Listed are 8 crystals that contain indium together with their minimum direct gap and effective hole mass. The numbers come from calculations with optB88-vdW, run in SIESTA. Be aware that the structures were not relaxed with the same method. The relaxation was done earlier with PBE. The mean atomic mass column is derived from the formula and is not a computed property.

<table>
<tr><th>crystal</th><th>minimum direct gap (eV)</th><th>mean atomic mass (u)</th><th>hole mass (mₑ)</th></tr>
<tr><td>AlGaInAs3 (Imm2)</td><td>0.298</td><td>72.7</td><td>0.06</td></tr>
<tr><td>AlGaInP3 (Imm2)</td><td>1.419</td><td>50.7</td><td>0.23</td></tr>
<tr><td>AlInP2 (P3m1)</td><td>1.295</td><td>50.9</td><td>0.28</td></tr>
<tr><td>Ga4InN5 (R3m)</td><td>0.628</td><td>46.4</td><td>0.38</td></tr>
<tr><td>Ga2InBN4 (Pm)</td><td>1.296</td><td>40.1</td><td>0.40</td></tr>
<tr><td>Y2ScInN4 (Cm)</td><td>1.379</td><td>49.2</td><td>0.55</td></tr>
<tr><td>Al5In2BN8 (P3m1)</td><td>1.073</td><td>30.5</td><td>0.74</td></tr>
<tr><td>Al3InO6 (R3)</td><td>3.615</td><td>29.2</td><td>2.36</td></tr>
</table>

At 2.36 mₑ, Al3InO6 tops the table in effective hole mass, while AlGaInAs3 sits at the bottom with 0.06 mₑ. Looking down the table, you will see that a lower mean atomic mass mostly comes with a larger effective hole mass, although not in every case. Compare AlInP2 with AlGaInP3. The effective hole mass is 0.28 mₑ for AlInP2 and 0.23 mₑ for AlGaInP3, so AlInP2 has the larger effective hole mass. Even so, its mean atomic mass is higher: 50.9 u against 50.7 u.